The table below lists the transverse speed of sound, density and longitudinal speed of sound of 10 crystals that contain hafnium, all calculated with SevenNet-l3i5 in SevenNet.

| crystal | structure | transverse speed of sound (km/s) | density (g/cm³) | longitudinal speed of sound (km/s) |
|---|---|---|---|---|
| Hf2CuPt | P4/mmm | 1.48 | 14.4 | 3.66 |
| Hf2Co4SiGe3 | Amm2 | 2.02 | 9.7 | 4.74 |
| Hf2CoNi3Si4 | C222 | 2.50 | 8.6 | 5.61 |
| HfWN2 | P-6m2 | 2.66 | 14.4 | 5.96 |
| Hf2TiTaO8 | P2/m | 3.14 | 8.1 | 5.99 |
| HfGe2SnO8 | I-4 | 2.94 | 7.4 | 6.15 |
| Zr2Hf3N5 | Immm | 3.32 | 11.0 | 6.16 |
| HfTiVN3 | P3m1 | 3.13 | 8.9 | 6.42 |
| HfMoN2 | P-3m1 | 2.96 | 11.2 | 6.55 |
| HfTiN2 | C2/m | 3.64 | 9.8 | 6.77 |

Compare HfGe2SnO8 and HfMoN2: their transverse speed of sound is nearly the same (2.94 km/s and 2.96 km/s), but their density differs clearly (7.4 g/cm³ and 11.2 g/cm³). A first guess might be that transverse speed of sound and density go together, but in this table they show no clear relation.